**Calculated band gaps for crystals of space group Pnma**

This table gives computed band gaps for 9 crystals of space group Pnma. The calculations used PBE0@PBE as implemented in GPAW 26.7.0. All structures had been relaxed with r2SCAN before these calculations. We list the mean atomic mass for reference. It derives from the formula, not from the calculations.

```
crystal  mean atomic mass (u)  band gap (eV)
CsCSN                    47.7           6.28
CdSnO3                   55.8           3.20
BaO2                     56.4           6.06
MgH2                      8.8           3.47
NaZnF3                   29.1           7.25
TlAgSe                  130.4           1.76
BaH2                     46.4           4.48
BaBr2                    99.0           6.21
ZnAgF3                   46.0           4.32
```

Among these crystals, the band gap is largest for NaZnF3 (7.25 eV). It is smallest for TlAgSe (1.76 eV). The table gives no clear link between the mean atomic mass and the band gap. The mean atomic mass barely separates CdSnO3 (55.8 u) from BaO2 (56.4 u). The band gap does, with 3.20 eV against 6.06 eV.